In the table below, 7 crystals that contain arsenic are listed together with their effective hole mass and band gap, which were calculated with LDA using GPAW 26.7.0. Prior to these calculations, all structures were relaxed with HSE06. The mean atomic mass is included for reference. It is obtained from the formula, not from the calculations.

```
crystal	structure	hole mass (mₑ)	mean atomic mass (u)	band gap (eV)
Ga2AsP	P2_1/m	0.141	61.3	0.35
AlGa3As2P2	P-1	0.195	56.0	0.38
Al5Ga3As4P4	Cm	0.286	48.0	0.39
Al3GaAs2P2	P-1	0.343	45.3	0.40
Al2AsP	P2_1/m	0.256	40.0	0.40
GaAlAs2	P3m1	0.148	61.6	0.72
AlGa2As2P	Imm2	0.172	57.9	1.15
```

- As a rule, the crystals with the larger effective hole mass are those with the lower mean atomic mass.
- Al5Ga3As4P4 and Al2AsP run against this tendency. Although Al5Ga3As4P4 has the larger effective hole mass (0.286 mₑ, compared with 0.256 mₑ for Al2AsP), its mean atomic mass of 48.0 u is higher than the 40.0 u of Al2AsP.
- The effective hole mass ranges from 0.141 mₑ for Ga2AsP to 0.343 mₑ for Al3GaAs2P2.

A band gap calculated with LDA usually underestimates the measured value. The calculations do not establish that every crystal listed can be made. Some are hypothetical and exist only on paper.